**Crystals of the CdI2 type compared by minimum optical phonon frequency, lattice parameter a and density**

For 8 crystals of the CdI2 type the table gives minimum optical phonon frequency, lattice parameter a and density, each value calculated at the HSE06 level with the unnamed plane-wave code.

| crystal | min. optical phonon at Γ (cm⁻¹) | a (Å) | density (g/cm³) |
|---|---|---|---|
| Cu2Ru | 100.3 | 2.588 | 10.07 |
| BaSn2 | 85.2 | 4.689 | 5.81 |
| Zr2N | 158.7 | 3.289 | 6.67 |
| BaSi2 | 139.8 | 4.046 | 4.22 |
| Mo2C | 203.4 | 3.039 | 9.21 |
| BaGe2 | 101.0 | 4.233 | 5.62 |
| BaPb2 | 74.3 | 4.910 | 8.06 |
| Cu2Rh | 96.7 | 2.629 | 10.07 |

- Of all the crystals here, the lattice parameter a is largest for BaPb2 (4.910 Å) and smallest for Cu2Ru (2.588 Å).
- Looking across the table, a larger lattice parameter a tends to come with a lower density.
- Compare BaPb2 with BaSi2. The lattice parameter a is larger for BaPb2 (4.910 Å against 4.046 Å), but the density of BaPb2 is higher (8.06 g/cm³ against 4.22 g/cm³).
- The series BaSi2 4.046 Å, BaGe2 4.233 Å, BaSn2 4.689 Å, BaPb2 4.910 Å swaps a single element for the next one down its group, and the lattice parameter a goes up each time.